We run LAK calculations in VASP 6.6.1 on 12 crystals that contain hafnium and collect their band gaps in the table below. The geometry comes from another method: we relax each crystal structure with PBE+D3(BJ) before computing anything else. The mean atomic mass in the table doesn't come from the calculations. We get it straight from the formula.

| crystal | structure | band gap (eV) | mean atomic mass (u) |
|---|---|---|---|
| Hf3SnSe5S3 | P3m1 | 1.1 | 95.43 |
| HfSe2 | P2_1/c | 1.0 | 112.14 |
| Hf3PtSe5S3 | P3m1 | 0.5 | 101.80 |
| ZrHfTaVTe8 | P2/m | 0.0 | 126.87 |
| ZrHf2S6 | R-3 | 1.3 | 71.17 |
| ZrHfV2Te8 | P2/m | 0.0 | 116.03 |
| ZrHfSe2S2 | Cm | 1.0 | 81.96 |
| ZrHfCl8 | P2 | 4.1 | 55.33 |
| HfPtSe4 | P2/m | 0.4 | 114.91 |
| ZrHf4Se10 | P-3m1 | 0.6 | 106.33 |
| Hf4Se7S | Cm | 0.8 | 108.23 |
| ZrHf3Se5S3 | P3m1 | 0.6 | 93.14 |

If we compare any two crystals, the one with the higher mean atomic mass most often has the smaller band gap. One exception shows up with HfSe2 and Hf3PtSe5S3: HfSe2 has the higher mean atomic mass (112.14 u against 101.80 u), and still its band gap is larger, 1.0 eV against 0.5 eV.